Computed with PBEsol (unnamed code): change in volume per atom, maximum atomic spin moment and distance to the site's neighbours for 10 point defects in crystals that contain magnesium.

```
crystal     crystal structure                                                               defect  change in volume (%)  max. spin moment of an atom (μB)  mean distance to neighbours (Å)
K2MgH4                 I4/mmm                        5% O, +3.6% biaxial strain in the (001) plane                  0.04                              0.12                            1.954
Mg2PN3                 Cmc2_1                                                             12.5% Sb                  4.91                              0.17                            2.445
MgScGaSnN4                 Pm  Si-doped, +3.6% biaxial strain in the (100) plane, cell of 32 atoms                  4.36                              0.21                            2.450
MgCN2                    R-3m                                           Sb-doped, cell of 64 atoms                  2.98                              0.29                            2.479
Mg2CdSe3                   Cc                                                             5.56% As                  0.25                              0.33                            2.603
Mg2ZnO3                 P-3m1                                                              4.17% N                  0.15                              0.39                            2.056
MgZnO2                   R-3m                     25% Au, −1.5% biaxial strain in the (0001) plane                  4.42                              0.43                            2.275
Mg2SiO4                 P-3m1                                                              12.5% N                  1.76                              0.49                            1.738
MgCr2O4              I4_1/amd                                            F-doped, cell of 28 atoms                  1.49                              2.52                            2.142
GdMgGa                  P-62m                                                             16.7% Si                 -0.95                              6.99                            2.977
```

The distance to the site's neighbours ranges from 1.738 Å for Mg2SiO4 with 12.5% N to 2.977 Å for GdMgGa with 16.7% Si. The distance to the site's neighbours says little about the maximum atomic spin moment here. Split the table: the 4 crystals that contain oxygen average 2.053 Å in distance to the site's neighbours, the others 2.485 Å.